Calculated mean nearest-neighbour distance, density and density of states near the Fermi level of crystals of space group P3m1 that contain antimony

Below are the mean nearest-neighbour distance, density and density of states near the Fermi level of 9 crystals of space group P3m1 that contain antimony. The values come from PBE+D3(BJ) calculations done in CP2K, not from measurement. The mean atomic mass is not a result of the calculations. It follows directly from the formula.

| crystal | mean nearest-neighbour distance (Å) | density (g/cm³) | mean atomic mass (u) | DOS within 0.2 eV of the Fermi level (states/eV per atom) |
|---|---|---|---|---|
| InAuSb2 | 2.72 | 7.3 | 138.8 | 0.53 |
| GaSbP2 | 2.46 | 4.3 | 63.4 | 0.36 |
| GaSb2AsP2 | 2.53 | 4.5 | 75.0 | 0.25 |
| InBSb2 | 2.44 | 6.0 | 92.3 | 0.25 |
| In4Sb3N | 2.60 | 5.8 | 104.8 | 0.22 |
| In4Sb3P | 2.73 | 5.4 | 106.9 | 0.06 |
| In4Sb3As | 2.77 | 5.5 | 112.4 | 0.04 |
| Ga2BSb3 | 2.47 | 5.6 | 85.9 | 0.04 |
| AlGaIn2Sb4 | 2.73 | 5.2 | 101.7 | 0.02 |

The mean nearest-neighbour distance ranges from 2.44 Å for InBSb2 to 2.77 Å for In4Sb3As. The mean atomic mass and the mean nearest-neighbour distance broadly follow each other in this table: where one is higher, the other is mostly larger. Compare InBSb2 and GaSb2AsP2: InBSb2 has a higher mean atomic mass, 92.3 u against 75.0 u, and still its mean nearest-neighbour distance of 2.44 Å is smaller than the 2.53 Å of GaSb2AsP2. For In4Sb3N 2.60 Å, In4Sb3P 2.73 Å, In4Sb3As 2.77 Å, where one element moves down a group, the mean nearest-neighbour distance rises at every step.